The lattice parameter a, formation energy, density of states near the Fermi level and density of crystals of space group Pmmm

The following table lists 8 crystals of space group Pmmm together with their lattice parameter a, formation energy, density of states near the Fermi level and density, values that were obtained from r2SCAN+rVV10 calculations carried out in VASP.

```
crystal     a (Å)  formation energy (eV/atom)  DOS within 0.2 eV of the Fermi level (states/eV per atom)  density (g/cm³)
FePd2Pt     2.723                      -0.147                                                       0.74            13.38
FeNi2Pt     2.650                      -0.144                                                       0.72            12.58
Ti3VSi4     3.525                      -0.489                                                       0.58             4.57
TiTaAl2     2.824                      -0.374                                                       0.55             7.25
Ti3TaSi4    3.579                      -0.471                                                       0.54             6.17
Ti3WSi4     3.512                      -0.381                                                       0.52             6.36
Al4CoNi2Cu  2.838                      -0.534                                                       0.46             6.11
Al4CoNi2Ir  2.893                      -0.731                                                       0.44             8.22
```

- In most cases, a crystal whose formation energy is higher than that of another also has the higher density of states near the Fermi level of the two, though some pairs depart from this pattern.
- The comparison between Ti3WSi4 and Ti3VSi4 does not fit this picture. The formation energy of Ti3WSi4 is -0.381 eV/atom, higher than the -0.489 eV/atom of Ti3VSi4, but the density of states near the Fermi level of Ti3WSi4 is lower, at 0.52 states/eV per atom compared with 0.58 states/eV per atom.
- Within this set, FePd2Pt has the highest density of states near the Fermi level, at 0.74 states/eV per atom, whereas Al4CoNi2Ir has the lowest density of states near the Fermi level, at 0.44 states/eV per atom.
- The mean density of states near the Fermi level is 0.48 states/eV per atom among the 3 crystals that contain aluminium and 0.62 states/eV per atom among those that do not.